**Calculated maximum shift of a host atom and outward shift of the neighbours for arsenic vacancies**

Calculations with PBEsol, performed in VASP 6.6.1, provide the maximum shift of a host atom and outward shift of the neighbours of the 16 arsenic vacancies tabulated below.

```
crystal,crystal structure,defect,max. shift of a host atom (Å),mean outward shift of neighbours (Å)
In5Sb2As2P,Cm,"As vacancy (site 2 of 2), cell of 29 atoms",1.11,-0.379
Al5InSb3As3,P3m1,"As vacancy (next to 4 Al), cell of 35 atoms",0.99,-0.362
In5As4P,R3m,"As vacancy (site 3 of 4), cell of 29 atoms",0.43,-0.351
AlAs,Imm2,"As vacancy, −1.6% biaxial strain in the (110) plane, cell of 31 atoms",0.43,-0.326
Al2AsP,P-4m2,"As vacancy, cell of 31 atoms",0.39,-0.286
Al6SbAs5,P31m,"As vacancy (site 2 of 2), cell of 35 atoms",0.39,-0.284
Ga2AsP,R3m,"As vacancy, cell of 27 atoms",0.49,-0.257
Ga5As4P,Cm,"As vacancy (site 1 of 4), cell of 29 atoms",0.75,-0.241
Al2GaAs2P,P3m1,"As vacancy (next to 4 Al), cell of 23 atoms",0.31,-0.221
Al2InAsP2,P3m1,"As vacancy, cell of 23 atoms",0.42,-0.220
RbZn4As3,P4/mmm,"As vacancy (4-fold site), cell of 31 atoms",0.20,-0.194
Ag3As,P6_3cm,"As vacancy, cell of 23 atoms",0.57,-0.156
Ga3InAsP3,P3m1,"As vacancy, cell of 31 atoms",0.22,-0.134
B3AsP2,P3m1,"As vacancy, cell of 23 atoms",0.13,0.133
B5SbAs4,R3m,"As vacancy (site 2 of 4), cell of 29 atoms",0.19,0.149
RuAsP,Pmn2_1,"As vacancy, cell of 23 atoms",0.30,0.152
```

The data suggest an inverse link between maximum shift of a host atom and outward shift of the neighbours, in the sense that a smaller outward shift of the neighbours is mostly found together with a larger maximum shift of a host atom. The trend does not hold for all pairs. The maximum shift of a host atom of the As vacancy in Ag3As is larger than that of the As vacancy in Al2AsP (0.57 Å against 0.39 Å), but its outward shift of the neighbours is larger (−0.156 Å against −0.286 Å). Of all crystals listed, the As vacancy in RuAsP shows the largest outward shift of the neighbours (0.152 Å). At the other end of the range stands the As vacancy in In5Sb2As2P, with −0.379 Å.